I ran 19 crystals that contain platinum through UPET at the PET-OMat-S level. The table gives their elastic constant C44, shear modulus and longitudinal speed of sound. Not all of these crystals may be possible to make. The calculations do not show that, and some exist only on paper.

| crystal | C44 (GPa) | shear modulus (GPa) | longitudinal speed of sound (km/s) |
|---|---|---|---|
| Al3PtRu2 (P4/mmm) | 99.17 | 93.04 | 5.748 |
| Pt3Pb (Cu3Au type) | 46.73 | 40.28 | 3.482 |
| Hf2NiPtSn2 (R3m) | 72.58 | 70.06 | 4.416 |
| TiAgPt2 (P4/mmm) | 55.67 | 49.01 | 4.103 |
| NiPtTe2 (P-3m1) | 21.52 | 25.66 | 3.634 |
| YMgPt (P-62m) | 37.31 | 28.58 | 3.895 |
| AlNiPt (P3m1) | 61.16 | 59.46 | 4.700 |
| NiPt2Ru (P4/mmm) | 109.40 | 98.12 | 4.771 |
| PdPtTe4 (P-3m1) | 23.15 | 26.06 | 3.182 |
| DyPtBi (half-Heusler) | 46.44 | 44.47 | 3.437 |
| Al6NiPtRh4 (P4/mmm) | 101.27 | 67.12 | 5.657 |
| CoNi2PtSi2 (P3m1) | 54.48 | 57.00 | 5.349 |
| MnFe6CoPt2 (P4mm) | 106.92 | 75.03 | 4.977 |
| HfPtSi (half-Heusler) | 83.73 | 74.32 | 4.844 |
| Ni2CuPt (P3m1) | 49.72 | 72.41 | 4.824 |
| MnFePd9Pt (P3m1) | 45.62 | 55.05 | 4.380 |
| Co6NiPt (P-6m2) | 79.91 | 93.00 | 5.040 |
| LiIn2Pt (Heusler) | 52.94 | 29.97 | 3.537 |
| Fe4Pt (I4/mmm) | 97.94 | 59.91 | 4.760 |

Crystals with a higher elastic constant C44 mostly have a higher shear modulus as well. It's a tendency, not a rule. AlNiPt and Ni2CuPt go against this. AlNiPt has the higher elastic constant C44 of the two (61.16 GPa against 49.72 GPa), but its shear modulus is lower: 59.46 GPa against 72.41 GPa.